Crystals that contain boron compared by densities of states near the Fermi level

Calculations with PBEsol in VASP provide the densities of states near the Fermi level of the 8 crystals that contain boron shown in the table below. The structures used here are those obtained from a previous relaxation with PBE. It should be kept in mind that the mean atomic mass is determined by the formula, not by the calculations.

| crystal | structure | DOS within 0.2 eV of the Fermi level (states/eV per atom) | mean atomic mass (u) |
|---|---|---|---|
| W4BSe | I-4m2 | 0.803 | 137.52 |
| NiB | Cmcm | 0.303 | 34.75 |
| FeCo2NiB2 | Cm | 1.085 | 42.34 |
| W4BO | I-4m2 | 0.435 | 127.03 |
| W4BTe | I-4m2 | 1.075 | 145.63 |
| W4BS | I-4m2 | 0.633 | 129.71 |
| CrWB8 | C2/m | 0.115 | 32.23 |
| TiNbB2 | Pmn2_1 | 0.386 | 40.60 |

Within this set, the highest density of states near the Fermi level belongs to FeCo2NiB2 (1.085 states/eV per atom), while the lowest density of states near the Fermi level is found for CrWB8 (0.115 states/eV per atom). Crystals with a higher density of states near the Fermi level tend, on the whole, to have a higher mean atomic mass as well. One departure concerns FeCo2NiB2 and W4BSe. With a density of states near the Fermi level of 1.085 states/eV per atom, FeCo2NiB2 exceeds W4BSe (0.803 states/eV per atom), while its mean atomic mass, at 42.34 u, is lower than that of W4BSe, at 137.52 u. With a density of states near the Fermi level of 1.085 states/eV per atom, FeCo2NiB2 closely matches W4BTe (1.075 states/eV per atom), but the mean atomic mass of FeCo2NiB2, 42.34 u, is clearly distinct from the 145.63 u of W4BTe.